Below are calculated values of the minimum direct gap and effective electron mass for 16 crystals that contain nitrogen, obtained with PBE in VASP. Before the calculations, the structures were relaxed with a different method, PBEsol. The mean atomic mass needs no calculation, as it follows from the formula alone.

| crystal | structure | minimum direct gap (eV) | mean atomic mass (u) | electron mass (mₑ) |
|---|---|---|---|---|
| B6PN5 | P31m | 3.6 | 14 | 0.41 |
| Si2N2O | Cmc2_1 | 5.0 | 20 | 0.46 |
| ScBN2 | R3m | 2.6 | 21 | 1.25 |
| ScAl4GaN6 | Cm | 3.6 | 26 | 0.31 |
| Mg2SiGeN4 | Pc | 3.7 | 26 | 0.30 |
| Si3Ge3N8 | R3 | 3.2 | 30 | 0.35 |
| Sc3AlGaN5 | Cm | 1.4 | 30 | 0.36 |
| ZnSiN2 | P3m1 | 0.8 | 30 | 0.24 |
| Ti2SN2 | Cmc2_1 | 1.4 | 31 | 0.97 |
| ScAl2Ga3N6 | P31m | 2.8 | 33 | 0.24 |
| ScGaN2 | P3m1 | 2.5 | 36 | 0.27 |
| SiGeSnN4 | P2_1/m | 1.8 | 39 | 0.28 |
| Ge2PNO | Cc | 2.2 | 41 | 0.27 |
| ScGaInN3 | Cm | 1.4 | 45 | 0.20 |
| Hf3Si3N8 | P-6 | 2.3 | 52 | 0.44 |
| Hf5SiN8 | I-4 | 1.9 | 74 | 2.03 |

The mean atomic mass does not follow the effective electron mass in any evident way here. Hf5SiN8 stands out with the largest effective electron mass, 2.03 mₑ, whereas the smallest value, 0.20 mₑ, is found for ScGaInN3.